Using LDA in CP2K, we computed the density and volume per atom of 13 crystals of three elements. The table summarizes what came out. The mean atomic mass follows from the formula, so it does not depend on the method used.

```
crystal   structure  density (g/cm³)  mean atomic mass (u)  volume per atom (Å³)
ZrTiS6           Pm              3.7                 41.43                18.425
SnSeS        P6_3mc              5.5                 76.58                22.962
MgSiSe3         R-3              4.6                 57.86                20.804
Mo3SnTe8       Pmm2              7.5                118.95                26.442
Sc2GaN3      I4/mmm              5.3                 33.61                10.437
Bi5SbS6        P3m1              7.4                113.25                25.489
GaBAs2        P-6m2              4.4                 57.59                21.526
GeSnAs2         R3m              5.1                 85.30                28.010
GaSb2As3       P3m1              5.3                 89.67                28.151
LaCo2As2     I4/mmm              8.3                 81.32                16.310
Sn3Se4S2       P3m1              5.8                 81.79                23.574
CuScO2        P-6m2              5.0                 35.12                11.634
AlIn3N4        R-3m              7.8                 53.43                11.333
```

The largest volume per atom in the table belongs to GaSb2As3, and the smallest volume per atom belongs to Sc2GaN3. The table shows a positive tendency between mean atomic mass and volume per atom. A higher mean atomic mass mostly comes with a larger volume per atom. A counterexample: LaCo2As2 (mean atomic mass 81.32 u, volume per atom 16.310 Å³) and GaBAs2 (mean atomic mass 57.59 u, volume per atom 21.526 Å³). The mean atomic mass of LaCo2As2 is higher, yet its volume per atom is smaller. LaCo2As2 and Sn3Se4S2 have nearly the same mean atomic mass (81.32 u and 81.79 u), but clearly different volume per atom: 16.310 Å³ against 23.574 Å³. Be aware that LDA usually underestimates volumes a little, so the densities come out slightly high.